### Hydrogen-doped crystals and their calculated substitution energy, distance to the site's neighbours and change in volume per atom

The table below lists the substitution energy, distance to the site's neighbours and change in volume per atom of 11 hydrogen-doped crystals, calculated with SevenNet-l3i5 in SevenNet 0.13.0.

| crystal | crystal structure | defect | substitution energy (eV) | mean distance to neighbours (Å) | change in volume (%) |
|---|---|---|---|---|---|
| ZrO2 | P2_1/c | H-doped, cell of 24 atoms | 5.0 | 2.16 | 0.01 |
| Mg4ZnO5 | R-3m | H-doped, cell of 40 atoms | 4.9 | 2.15 | 0.38 |
| LiTiO2 | P4/mmm | H-doped, cell of 32 atoms | 4.9 | 2.12 | 0.40 |
| Ta2O5 | Cmmm | H-doped, cell of 28 atoms | 4.4 | 2.01 | 0.06 |
| SiGeN2O | Cc | H-doped, cell of 30 atoms | 4.3 | 1.73 | 1.40 |
| Ga2O3 | Ia-3 | H-doped, cell of 40 atoms | 4.2 | 2.14 | 1.23 |
| In2O3 | Ia-3 | H-doped, cell of 40 atoms | 3.7 | 2.33 | 0.88 |
| IrO2 | P4_2/mnm | H-doped, cell of 24 atoms | 3.1 | 1.99 | -0.32 |
| HfNbCN | P3m1 | H-doped, cell of 36 atoms | 2.2 | 2.32 | 0.13 |
| CsOs2O6 | Fd-3m | H-doped, cell of 36 atoms | 2.0 | 2.00 | 0.11 |
| K2TaBiO6 | Fm-3m | H-doped, cell of 30 atoms | 2.0 | 2.12 | 1.55 |

No clear connection between the substitution energy and the distance to the site's neighbours can be discerned in these data. Of the crystals in the table, H-doped In2O3 has the largest distance to the site's neighbours (2.33 Å) and H-doped SiGeN2O the smallest (1.73 Å).